I calculated the elastic constant C33 and elastic constant C44 of 14 crystals that contain phosphorus with PET-OMat-S in UPET, and the table below lists the results. The mean atomic mass is determined by the formula and is not a computed result.

| crystal | structure | mean atomic mass (u) | C33 (GPa) | C44 (GPa) |
|---|---|---|---|---|
| B4AsP3 | I-42m | 26.4 | 295.2 | 158.70 |
| Si3P4 | P6_3/m | 29.7 | 129.5 | 33.90 |
| Ti2PN | R-3m | 35.2 | 313.4 | 132.72 |
| LaEuP2O8 | I-4m2 | 40.1 | 275.9 | 44.27 |
| MnFeP | P4/nmm | 47.3 | 271.0 | 83.46 |
| Al2In4P3N3 | P3m1 | 54.0 | 168.3 | 27.90 |
| Y5P2N3 | R-3m | 54.8 | 232.8 | 93.80 |
| Ga7Sb3P4 | R3m | 69.8 | 118.3 | 30.94 |
| Ga4SbAs2P | P-42m | 72.7 | 93.6 | 48.12 |
| AlInSbP | R3m | 73.6 | 107.2 | 25.38 |
| In2AsP | P3m1 | 83.9 | 107.5 | 23.64 |
| Ta2ReMoP4 | P3m1 | 96.0 | 482.0 | 169.78 |
| Hf2PN | R-3m | 100.5 | 339.4 | 140.28 |
| TaP | WC type | 106.0 | 439.3 | 192.64 |

As a rule, a higher elastic constant C44 goes with a higher elastic constant C33 in this table. Ga4SbAs2P does not fit this: its elastic constant C44 is higher than that of Al2In4P3N3 (48.12 GPa against 27.90 GPa), yet its elastic constant C33 is lower (93.6 GPa against 168.3 GPa). I get a mean elastic constant C44 of 25.64 GPa for the 3 crystals that contain indium and 102.60 GPa for the remaining ones.